Calculated density of states near the Fermi level and density for crystals that contain bismuth

The following table gives the density of states near the Fermi level and density for 13 crystals that contain bismuth. The values are results of LDA calculations run in SIESTA 5.4.2.

| crystal | structure | DOS within 0.2 eV of the Fermi level (states/eV per atom) | density (g/cm³) |
|---|---|---|---|
| In2AuBi2 | I4mm | 0.514 | 11.193 |
| In2NiBi2 | I4mm | 0.536 | 10.034 |
| FeRuBi2O6 | R3 | 0.660 | 9.552 |
| AgAuSn6Bi2 | P2 | 0.395 | 9.324 |
| Nb6AlBi | Pm-3 | 1.239 | 9.312 |
| SnBi | rock salt | 0.549 | 8.998 |
| TiBiO3 | cubic perovskite | 0.466 | 8.518 |
| MoBiN3 | P4mm | 0.145 | 8.385 |
| Bi3Se4 | R-3m | 0.393 | 8.029 |
| ZrZn4Bi2P2 | P4/mmm | 0.281 | 7.259 |
| In2AuBiSe2 | I-4m2 | 0.153 | 7.255 |
| Mg2CdBi2 | P-3m1 | 0.295 | 6.954 |
| NaBiTe2 | P4/mmm | 0.261 | 6.659 |

- The data suggest that density and density of states near the Fermi level are linked, in the sense that a higher density of states near the Fermi level is mostly found together with a higher density.
- Against this tendency, In2AuBi2 has a higher density than Nb6AlBi (11.193 g/cm³ and 9.312 g/cm³) but a lower density of states near the Fermi level (0.514 states/eV per atom and 1.239 states/eV per atom).
- Another case of this kind concerns MoBiN3 and Mg2CdBi2. The density of MoBiN3, at 8.385 g/cm³, is higher than the 6.954 g/cm³ found for Mg2CdBi2. Nevertheless, its density of states near the Fermi level is lower, with 0.145 states/eV per atom compared with 0.295 states/eV per atom.
- A similar density does not imply a similar density of states near the Fermi level. For AgAuSn6Bi2 and Nb6AlBi, the density is 9.324 g/cm³ and 9.312 g/cm³, respectively, while the density of states near the Fermi level is 0.395 states/eV per atom and 1.239 states/eV per atom.
- The density ranges from 6.659 g/cm³ for NaBiTe2 to 11.193 g/cm³ for In2AuBi2.
- For the rest of the table the mean density is 8.299 g/cm³, whereas for the 3 crystals that contain indium it is 9.494 g/cm³.